## Crystals of space group C2/m that contain aluminium: density, Young's modulus and maximum zone-centre phonon frequency without LO shift

For 8 crystals of space group C2/m that contain aluminium, density, Young's modulus and maximum zone-centre phonon frequency without LO shift were calculated with PET-MAD-S 1.6 using UPET 0.3.1 and are tabulated below.

```
crystal     density (g/cm³)  Young's modulus (GPa)  max. phonon at Γ, no LO shift (cm⁻¹)
AlGaTe3                5.47                  56.26                                 279.2
Mg3Al4                 2.33                  69.57                                 309.7
AlGaSe3                4.94                  84.85                                 330.9
Al4Cu3                 5.19                 101.62                                 371.3
AlGaS3                 3.38                 109.29                                 415.4
AlWS4                  4.97                 104.56                                 446.8
Nb2AlN3                7.08                 368.94                                 701.4
Sc3AlGa2N6             5.22                 328.04                                 740.6
```

- Of all entries, Nb2AlN3 has the highest Young's modulus and AlGaTe3 the lowest Young's modulus, at 368.94 GPa and 56.26 GPa.
- Where the maximum zone-centre phonon frequency without LO shift is higher, the Young's modulus is mostly higher as well.
- AlWS4 is an exception: its maximum zone-centre phonon frequency without LO shift is higher than that of AlGaS3 (446.8 cm⁻¹ against 415.4 cm⁻¹), yet its Young's modulus is lower (104.56 GPa against 109.29 GPa).
- Along AlGaS3 109.29 GPa, AlGaSe3 84.85 GPa, AlGaTe3 56.26 GPa, where one element descends its group, the Young's modulus falls steadily.